## Values of densities of states near the Fermi level calculated for crystals that contain chlorine

For 8 crystals that contain chlorine, the densities of states near the Fermi level given below were calculated with PBE in VASP 6.6.1. Unlike the other columns, the mean atomic mass comes from the formula, not from the calculations.

| crystal | structure | DOS within 0.2 eV of the Fermi level (states/eV per atom) | mean atomic mass (u) |
|---|---|---|---|
| In4P3Cl3 | Cm | 0.152 | 65.86 |
| Ni3P2Cl2 | C2/m | 0.477 | 44.13 |
| K2MnAuCl6 | P-3m1 | 0.460 | 54.28 |
| ScTaP2Cl2 | R-3m | 0.541 | 59.79 |
| NaAuCl2 | P4/mmm | 0.139 | 72.72 |
| TbY2ClO4 | P4/mmm | 0.672 | 54.52 |
| Sc2Co2N3Cl3 | P-6m2 | 0.799 | 35.61 |
| Sr2Zr2Sb3Cl3 | Amm2 | 0.230 | 82.93 |

Ordered by density of states near the Fermi level, the crystals fall roughly into the reverse order of mean atomic mass. One departure from this trend concerns ScTaP2Cl2 and K2MnAuCl6. Although the density of states near the Fermi level of ScTaP2Cl2 is higher (0.541 states/eV per atom versus 0.460 states/eV per atom), its mean atomic mass is higher (59.79 u versus 54.28 u). Among these crystals, the density of states near the Fermi level is highest for Sc2Co2N3Cl3 (0.799 states/eV per atom) and lowest for NaAuCl2 (0.139 states/eV per atom).